**Calculated Debye temperature, Young's modulus, Poisson's ratio and longitudinal speed of sound, crystals that contain oxygen**

Below are Debye temperature, Young's modulus, Poisson's ratio and longitudinal speed of sound for 10 crystals that contain oxygen. All numbers come from our own MACE-MPA-0 calculations in MACE 0.3.16.

<table>
<tr><th>crystal</th><th>elastic Debye temperature (K)</th><th>Young's modulus (GPa)</th><th>Poisson's ratio</th><th>longitudinal speed of sound (km/s)</th></tr>
<tr><td>Cd4S3O (Pm-3m)</td><td>284</td><td>84.2</td><td>0.332</td><td>4.52</td></tr>
<tr><td>ScFeBi2O6 (R3)</td><td>333</td><td>112.7</td><td>0.324</td><td>4.68</td></tr>
<tr><td>Mg2Zn2CdO5 (R3m)</td><td>397</td><td>99.4</td><td>0.347</td><td>5.79</td></tr>
<tr><td>Ba3Hf2SnO9 (P-3m1)</td><td>463</td><td>227.5</td><td>0.246</td><td>5.92</td></tr>
<tr><td>Ca2SO (Pmma)</td><td>414</td><td>80.2</td><td>0.286</td><td>6.03</td></tr>
<tr><td>Sr2NbRuO6 (P4/mmm)</td><td>469</td><td>169.2</td><td>0.315</td><td>6.42</td></tr>
<tr><td>LaYAl2O6 (R3)</td><td>515</td><td>171.9</td><td>0.312</td><td>6.79</td></tr>
<tr><td>KSrTaNbO6 (F-43m)</td><td>533</td><td>228.6</td><td>0.273</td><td>6.83</td></tr>
<tr><td>ScTa2VO8 (Imm2)</td><td>529</td><td>233.8</td><td>0.305</td><td>6.84</td></tr>
<tr><td>Si3SnO8 (Immm)</td><td>867</td><td>375.1</td><td>0.248</td><td>9.49</td></tr>
</table>

We see a general tendency for a higher Young's modulus to go with a higher Debye temperature. ScFeBi2O6 and Ca2SO do not fit the tendency. With the higher Young's modulus (112.7 GPa against 80.2 GPa), ScFeBi2O6 still has the lower Debye temperature (333 K against 414 K). The Young's modulus is highest for Si3SnO8 (375.1 GPa) and lowest for Ca2SO (80.2 GPa).

These results do not settle whether all the crystals can be made. A few of them exist only on paper.